Calculations with r2SCAN in GPAW 26.7.0 provide the effective electron mass and minimum direct gap of the 10 crystals of space group P-4m2 compiled below. Structural relaxation preceded the calculations and was carried out with PBEsol.

```
crystal    electron mass (mₑ)  minimum direct gap (eV)
KLiH2S2                 0.534                     3.69
ScInN2                  0.283                     2.32
Si5Sn3                  0.282                     0.40
ZrSnC2                  0.316                     1.05
ScAlGa2N4               0.308                     3.10
ZnBeS2                  0.405                     3.61
NaLiHgTe2               0.118                     0.81
Al4AsP3                 0.308                     1.83
CsLiSnN2                0.237                     1.17
GaBP2                   0.255                     0.93
```

With 3.69 eV, KLiH2S2 shows the largest minimum direct gap of the crystals listed, whereas Si5Sn3 shows the smallest minimum direct gap, 0.40 eV. In most cases, the minimum direct gap is larger where the effective electron mass is larger. The tendency does not hold for ZrSnC2 relative to ScInN2: with 0.316 mₑ against 0.283 mₑ, ZrSnC2 has the larger effective electron mass, but its minimum direct gap of 1.05 eV is smaller than that of ScInN2, 2.32 eV.